# Computed mean nearest-neighbour distance and density for crystals that contain indium

For this table we took 11 crystals that contain indium and ran PET-MAD-S 1.6 calculations in UPET 0.3.1 to get their mean nearest-neighbour distance and density. Mean atomic mass was taken straight from the formula rather than from the calculations.

```
crystal,structure,mean atomic mass (u),mean nearest-neighbour distance (Å),density (g/cm³)
Na3InF6,P2_1/c,30,2.1296,3.724
In7AsP6,R3m,76,2.5602,4.839
Al2In2AsN3,Pm,50,2.0346,5.413
YAl2Ga4InN8,Cm,41,1.9516,5.462
AlIn2As2N,Imm2,70,2.3318,5.470
InP,WC type,73,2.7897,5.604
AlInCu2O4,P-3m1,42,1.8979,5.882
In8Sb3N5,Pm,85,2.2688,6.161
In2Se3,R-3m,93,2.8053,6.200
GaInN2,P4/nmm,53,2.0893,7.929
InAuPd2,Heusler,131,2.7913,13.008
```

In2Se3 stood out with the largest mean nearest-neighbour distance of the set, 2.8053 Å, and AlInCu2O4 with the smallest mean nearest-neighbour distance, 1.8979 Å. When we lined up mean nearest-neighbour distance against mean atomic mass, the crystals with a larger mean nearest-neighbour distance mostly had a higher mean atomic mass too, though not in every case. An exception we marked was Na3InF6. Its mean nearest-neighbour distance of 2.1296 Å was larger than the 2.0346 Å of Al2In2AsN3, but its mean atomic mass of 30 u came out lower than the 50 u of Al2In2AsN3.